## Density of states near the Fermi level and Fermi velocity for a set of crystals that contain molybdenum

I run RPBE calculations in PySCF for 7 crystals that contain molybdenum, and the table shows the resulting density of states near the Fermi level and Fermi velocity. The structures come from an earlier relaxation with PBEsol, not with the method used here. No calculation goes into the mean atomic mass. The formula fixes it.

```
crystal          mean atomic mass (u)  DOS within 0.2 eV of the Fermi level (states/eV per atom)  mean Fermi velocity (×10⁵ m/s)
WMo (Cmmm)                     139.90                                                      0.530                           7.837
TaW2Mo (P2/m)                  161.15                                                      0.376                           7.623
ZrMoN2 (P4/mmm)                 53.80                                                      0.636                           4.977
TaNbMo2 (Cmm2)                 116.44                                                      0.642                           6.138
TaMo2 (Fmmm)                   124.28                                                      0.505                           7.849
MoAs2 (I4/mmm)                  81.93                                                      0.672                           5.607
TaWMo2 (Cmm2)                  139.17                                                      0.428                           7.090
```

The Fermi velocity and the mean atomic mass mostly go together. A higher Fermi velocity usually comes with a higher mean atomic mass. Against this tendency, TaMo2 has a higher Fermi velocity than TaW2Mo (7.849 ×10⁵ m/s against 7.623 ×10⁵ m/s) and yet a lower mean atomic mass (124.28 u against 161.15 u). Of the crystals in the table, 3 contain tungsten. Their mean Fermi velocity is 7.517 ×10⁵ m/s, against 6.143 ×10⁵ m/s for the others.